Computed minimum direct gaps for crystals with the rock-salt structure that contain bromine

The following table holds minimum direct gaps of 6 crystals with the rock-salt structure that contain bromine, as computed with G0W0@LDA in ABINIT 10.8.3. The structures come from an earlier relaxation with PBEsol, a different method from the one used here. The column of mean atomic mass comes from the chemical formula alone.

| crystal | mean atomic mass (u) | minimum direct gap (eV) |
|---|---|---|
| LiBr | 43 | 7.3 |
| KBr | 60 | 7.0 |
| CsBr | 106 | 6.8 |
| NaBr | 51 | 6.6 |
| AgBr | 94 | 3.9 |
| TlBr | 142 | 3.1 |

Among these crystals, LiBr shows the largest minimum direct gap (7.3 eV), while TlBr shows the smallest (3.1 eV). The table shows the mean atomic mass mostly running against the minimum direct gap: larger minimum direct gap, lower mean atomic mass. Not every pair follows the pattern. For KBr and NaBr, the minimum direct gaps are 7.0 eV and 6.6 eV, so KBr has the larger minimum direct gap, yet the mean atomic masses are 60 u and 51 u, and the mean atomic mass of KBr is the higher one. We follow one element down its group while the rest stays fixed: LiBr 7.3 eV, NaBr 6.6 eV, KBr 7.0 eV. The minimum direct gap shows no steady trend.